# Films that contain nickel: computed density of states near the Fermi level and net spin moment per atom

The calculations covered 11 films that contain nickel. They were done in VASP with r2SCAN. The table records the density of states near the Fermi level and net spin moment per atom for each. The geometries came from an earlier relaxation with PBEsol.

| crystal | crystal structure | film | DOS within 0.2 eV of the Fermi level (states/eV per atom) | net moment per atom (μB) |
|---|---|---|---|---|
| MnNiSb(110) | half-Heusler | 10.3 Å | 0.4 | 1.351 |
| MnNi2Sn(110) | Heusler | 6.3 Å | 0.5 | 1.191 |
| CoNiSi2(110) | Pmm2 | 6.5 Å | 0.5 | 0.141 |
| Mn2FeNi(110) | P4/mmm | 8.0 Å | 0.7 | 2.655 |
| MnFeNiPd(110) | P4mm | 3.8 Å | 0.7 | 2.114 |
| FeNi2Ru(001) | – | 9 Å, Ru at the surface | 0.8 | 1.368 |
| Ni2Ag3Pt3(111) | – | 9 Å, Pt at the surface | 0.8 | 0.293 |
| FeNi2Pt(110) | Pmmm | 8.4 Å | 0.9 | 1.234 |
| Co2Ni(110) | I4/mmm | 6.9 Å | 0.9 | 1.491 |
| NiPd3(001) | C2/c | 8.8 Å | 0.9 | 0.520 |
| Fe3Ni(111) | Cu3Au type | 6.0 Å | 1.0 | 2.360 |

No clear pattern connected density of states near the Fermi level with net spin moment per atom among these crystals. Among the crystals that contain iron, 5 in all, the net spin moment per atom averaged 1.946 μB. The remaining crystals averaged 0.831 μB.